**Calculated volume per atom and Fermi velocity of crystals that contain arsenic**

Collected here are the volume per atom and Fermi velocity of 6 crystals that contain arsenic, as obtained from PBEsol calculations in the unnamed code.

```
crystal	volume per atom (Å³)	mean Fermi velocity (×10⁵ m/s)
AlInAsN (Pmm2)	18.1	7.28
GaAlAs2 (P4/mmm)	18.4	6.99
AlAsPN (Pmm2)	15.3	6.21
Ni2SbAs (P-6m2)	15.4	5.84
Au2AsCl (R3m)	22.8	5.31
NbAs (WC type)	17.1	3.35
```

Among these crystals, the largest volume per atom belongs to Au2AsCl (22.8 Å³) and the smallest volume per atom to AlAsPN (15.3 Å³). Judging from these values, Fermi velocity and volume per atom are not related in any evident manner.